Calculated densities of states near the Fermi level of crystals that contain zirconium

Calculations with revPBE in VASP gave the densities of states near the Fermi level of 8 crystals that contain zirconium. These values are collected in the table. All structures had first been relaxed with PBEsol. Unlike the other columns, the mean atomic mass is fixed by the formula. It was not calculated.

```
crystal     structure  mean atomic mass (u)  DOS within 0.2 eV of the Fermi level (states/eV per atom)
Zr2NiPtSi4         Pm                 68.57                                                       0.29
ZrHfN2         P4/mmm                 74.43                                                       0.30
ZrTi2PdSi4         Pm                 50.71                                                       0.64
ZrVN2            Imm2                 42.55                                                       0.45
ZrTl2NiTe4      I-42m                133.63                                                       0.74
Zr3Ta2CN4        Amm2                 70.36                                                       0.46
ZrN         rock salt                 52.62                                                       0.33
ZrMoC          I4_1md                 66.39                                                       0.57
```

For ZrTl2NiTe4, the density of states near the Fermi level is 0.74 states/eV per atom. No other crystal here reaches that. At the other end stands Zr2NiPtSi4, with 0.29 states/eV per atom. The table shows no clear relation between the density of states near the Fermi level and the mean atomic mass. Split the table in two. The 4 crystals that contain nitrogen average 0.39 states/eV per atom in density of states near the Fermi level. The others average 0.56 states/eV per atom.